# Calculated change in volume per atom and density of states near the Fermi level for point defects in crystals that contain gold

The table lists the change in volume per atom and density of states near the Fermi level of 12 point defects in crystals that contain gold, calculated with r2SCAN in VASP.

| crystal | crystal structure | defect | change in volume (%) | DOS within 0.4 eV of the Fermi level (states/eV per atom) |
|---|---|---|---|---|
| AuPt3 | Cu3Au type | Cu-doped, cell of 32 atoms | -1.053 | 0.98 |
| LiAu3 | Cu3Au type | 25% Pd | 1.224 | 0.28 |
| NbAu2 | P6/mmm | Ta-doped, cell of 27 atoms | -0.035 | 0.34 |
| ZrAu2 | I4/mmm | Cu-doped, cell of 27 atoms | -0.808 | 0.50 |
| AuSn | NiAs type | Mo-doped, cell of 32 atoms | -0.768 | 0.36 |
| LiAuSn2 | P-3m1 | In-doped, cell of 36 atoms | 1.825 | 0.31 |
| KIn6Au4 | P-6m2 | 16.7% Cd | -0.391 | 0.32 |
| Au5Sn | R32 | 5% Pd | -0.707 | 0.28 |
| BeAu | P2_13 | 25% In | 5.417 | 0.21 |
| AuPd | R-3m | Ag-doped, cell of 32 atoms | -0.087 | 0.68 |
| In3Au4Sn3 | P3m1 | 25% Pt | -2.687 | 0.33 |
| Cu5AuSn6 | P-3m1 | 5.56% Sb | 0.069 | 0.31 |

In most of the table, where the change in volume per atom is larger, the density of states near the Fermi level is lower. The tendency does not hold for Ag-doped AuPd and In3Au4Sn3 with 25% Pt. The change in volume per atom of Ag-doped AuPd, -0.087 %, is larger than that of In3Au4Sn3 with 25% Pt, -2.687 %, but its density of states near the Fermi level, 0.68 states/eV per atom, is higher than the 0.33 states/eV per atom of In3Au4Sn3 with 25% Pt.